The table holds the mean nearest-neighbour distance and in-plane Young's modulus of 9 sheets that contain bismuth. All values are my own calculations with SevenNet-0, run in SevenNet.

```
crystal    mean nearest-neighbour distance (Å)  in-plane Young's modulus (N/m)
BiSbTe2Se                                2.981                           30.55
BiBrO                                    2.641                           71.93
BiClO                                    2.590                           74.06
SnBi2Te4                                 3.120                           39.69
InBiTe3                                  3.023                           31.29
ScBiTe2S                                 2.856                           45.20
BiIO                                     2.718                           65.54
Bi2S3                                    2.800                           46.21
InBiSe3                                  2.790                           40.48
```

There is a tendency for the in-plane Young's modulus to be lower in crystals whose mean nearest-neighbour distance is larger, but it does not hold for every pair. Compare SnBi2Te4 with BiSbTe2Se: the first has the larger mean nearest-neighbour distance (3.120 Å against 2.981 Å) and still the higher in-plane Young's modulus (39.69 N/m against 30.55 N/m). SnBi2Te4 has the largest mean nearest-neighbour distance in the table, 3.120 Å, and BiClO the smallest, 2.590 Å.